Calculated band gaps for 7 crystals of space group C2/m that contain chlorine follow. Method: r2SCAN, program: Quantum ESPRESSO. These calculations start from structures relaxed with PBE+D3(BJ). The mass column is derived from the formula alone.

| crystal | mean atomic mass (u) | band gap (eV) |
|---|---|---|
| VCl2 | 41 | 2.412 |
| CuCl2 | 45 | 0.541 |
| NbS2Cl2 | 46 | 1.620 |
| MgCdCl4 | 46 | 4.434 |
| NbCl4 | 47 | 1.229 |
| CaCdCl4 | 49 | 4.276 |
| TaCl4 | 65 | 1.170 |

Band gap is largest for MgCdCl4, at 4.434 eV, and smallest for CuCl2, at 0.541 eV. No clear link between band gap and mean atomic mass appears in these data.